Calculations with LDA in Quantum ESPRESSO gave the band gap, static permittivity and mean nearest-neighbour distance of 16 crystals of four elements. The table below shows the results. Measured band gaps are usually larger than those calculated with LDA.

| crystal | structure | band gap (eV) | static relative permittivity | mean nearest-neighbour distance (Å) |
|---|---|---|---|---|
| Cs2NaYF6 | Fm-3m | 7.4 | 8.6 | 2.3436 |
| SrLi2GeS4 | I-42m | 1.8 | 9.5 | 2.3592 |
| Mg2SiGeO6 | R3 | 5.0 | 9.9 | 1.8371 |
| BaCaCl2F2 | P4mm | 4.7 | 11.1 | 2.5936 |
| Cs2YAgF6 | Fm-3m | 3.0 | 13.0 | 2.3605 |
| Mg2TiSiO6 | R3 | 3.5 | 13.4 | 1.8410 |
| NaYAsBr | R3m | 1.9 | 14.3 | 2.8421 |
| HfBN2Cl | I-4m2 | 2.9 | 15.8 | 1.7719 |
| SrCaBrN | P2/m | 1.8 | 16.6 | 2.6201 |
| ZrBN2Cl | I-4m2 | 2.6 | 17.9 | 1.7784 |
| Ba2CaWO6 | I4/m | 3.0 | 24.7 | 2.1099 |
| Ba2TiSnO6 | Fm-3m | 3.2 | 28.3 | 2.1398 |
| YScInN3 | P3m1 | 1.1 | 44.0 | 2.2845 |
| Sc2AlInN4 | P2/m | 1.3 | 47.7 | 2.1583 |
| YScGaN3 | P3m1 | 0.7 | 48.7 | 2.2186 |
| YScInN3 | Imm2 | 1.1 | 51.2 | 2.2631 |

The static permittivity and the band gap tend to move in opposite directions. A higher static permittivity usually goes with a smaller band gap. Compare Ba2TiSnO6 and SrLi2GeS4. The static permittivity is 28.3 for Ba2TiSnO6 and 9.5 for SrLi2GeS4. The band gap is 3.2 eV for Ba2TiSnO6 and 1.8 eV for SrLi2GeS4. So Ba2TiSnO6 has the higher static permittivity but the larger band gap. Averaged over the 4 crystals that contain scandium, the static permittivity is 47.9. Averaged over the others, it is 15.3.